### Calculated density of states near the Fermi level and volume per atom of crystals that contain titanium

This table holds calculated density of states near the Fermi level and volume per atom for 14 crystals that contain titanium. The calculations were done in GPAW at the LDA level. Unlike the other columns, the mean atomic mass is taken from the formula, not from the calculations. Densities calculated with LDA are usually slightly too high, because the volumes come out slightly smaller than measured. These calculations say nothing about whether all of the crystals can be made, and several of them exist only on paper.

\begin{tabular}{lrrr}
\hline
crystal & mean atomic mass (u) & DOS within 0.2 eV of the Fermi level (states/eV per atom) & volume per atom (Å³) \\
\hline
TiS2 (P6\_3mc) & 37 & 0.232 & 17.775 \\
Hf2Ti7 (Amm2) & 77 & 0.941 & 16.983 \\
TiAs (NiAs type) & 61 & 0.789 & 16.706 \\
TiNbAl6 (C2/m) & 38 & 0.325 & 15.244 \\
TiRu2Sn (Heusler) & 92 & 0.125 & 14.680 \\
Li2TiAl (Heusler) & 22 & 0.549 & 13.979 \\
TiAlCuPt (F-43m) & 83 & 0.391 & 13.748 \\
TiCu (P4/nmm) & 56 & 0.584 & 13.376 \\
TiInFeCo (F-43m) & 69 & 0.296 & 12.882 \\
TiNi (CsCl type) & 53 & 1.332 & 12.666 \\
Hf2TiAlC4 (Pmmm) & 60 & 0.323 & 10.990 \\
TiNb2N3 (P-6m2) & 46 & 0.380 & 10.025 \\
NaTiO2 (R-3m) & 26 & 0.464 & 10.020 \\
TiMo3N4 (P-3m1) & 49 & 0.404 & 9.491 \\
\hline
\end{tabular}

Sorting the crystals by density of states near the Fermi level does not bring the mean atomic mass into any recognisable order. Of the crystals in the table, TiNi has the highest density of states near the Fermi level (1.332 states/eV per atom) and TiRu2Sn the lowest (0.125 states/eV per atom).